Calculated ionisation energy, electron affinity and band gap for films with (110) faces

The table below holds ionisation energy, electron affinity and band gap for 18 films with (110) faces. All values were calculated with r2SCAN using VASP. Structures relaxed beforehand with PBEsol.

```
crystal	crystal structure	film	ionisation energy (eV)	electron affinity (eV)	band gap (eV)
SnO2(110)	rutile	13.5 Å	7.8	6.623	1.217
PtSnTe4(110)	–	11 Å, Pt at the surface	5.0	4.804	0.156
MgSiAs2(110)	I-42d	6.3 Å	5.3	4.729	0.571
ZrGeTe4(110)	Cmc2_1	11.5 Å	4.9	4.223	0.655
AlSb(110)	zinc blende	8.7 Å	5.1	4.176	0.929
GaAs(110)	zinc blende	10.1 Å	5.2	4.148	1.011
ZrSiO4(110)	F-43m	11.7 Å	5.7	4.087	1.569
AgGaS2(110)	I-42d	10.0 Å	6.2	4.066	2.101
Al5In2N7(110)	–	11 Å, In at the surface	4.6	3.936	0.688
LiZn2CuP2(110)	–	8 Å, Cu at the surface	4.7	3.715	0.950
BeSe(110)	zinc blende	10.9 Å	6.3	3.413	2.840
Sc4AlN5(110)	I4/mmm	6.6 Å	3.7	2.788	0.885
MgZnO2(110)	P4/mmm	10.6 Å	4.6	2.757	1.879
SiO2(110)	C222_1	4.4 Å	8.8	2.397	6.363
MgO(110)	rock salt	11.9 Å	4.8	2.164	2.667
NaPN2(110)	I-42d	7.0 Å	5.4	2.106	3.328
Li2S(110)	antifluorite	16.0 Å	5.7	1.669	3.997
CsRbCl2(110)	P4/mmm	13.5 Å	6.0	0.717	5.325
```

Crystals with a larger band gap mostly have a smaller electron affinity. SnO2(110) and Al5In2N7(110) go against the trend. Band gap: 1.217 eV and 0.688 eV. Electron affinity: 6.623 eV and 3.936 eV, so the electron affinity of SnO2(110) is larger. Range of electron affinity: from 0.717 eV for CsRbCl2(110) to 6.623 eV for SnO2(110).